All the values in the table below come from calculations, not measurements: LDA in GPAW was used to work out the degree of spin polarisation near the Fermi level and net spin moment per atom of 9 crystals that contain selenium. Before these calculations, the crystal structures were relaxed with a different method, PBE+D3(BJ).

| crystal | degree of spin polarisation (%) | net moment per atom (μB) |
|---|---|---|
| TiPSe3 (R-3) | 11 | 0.09 |
| VWSe3S (P3m1) | 12 | 0.09 |
| NbVSe4 (P-6m2) | 12 | 0.11 |
| TaVSe4 (P-6m2) | 13 | 0.12 |
| VGaSe2O2 (P-6m2) | 15 | 0.03 |
| HfVSe3S (P3m1) | 28 | 0.15 |
| HfVSe4 (P-3m1) | 52 | 0.17 |
| Hf2VSe6 (C2/m) | 68 | 0.12 |
| VPt2Te2Se4 (P-3m1) | 70 | 0.16 |

As a rule, crystals with a larger net spin moment per atom also have a higher degree of spin polarisation near the Fermi level, though there are exceptions. Compare NbVSe4 with VGaSe2O2. Although NbVSe4 has the larger net spin moment per atom of the two (0.11 μB and 0.03 μB), its degree of spin polarisation near the Fermi level of 12 % is lower than the 15 % of VGaSe2O2.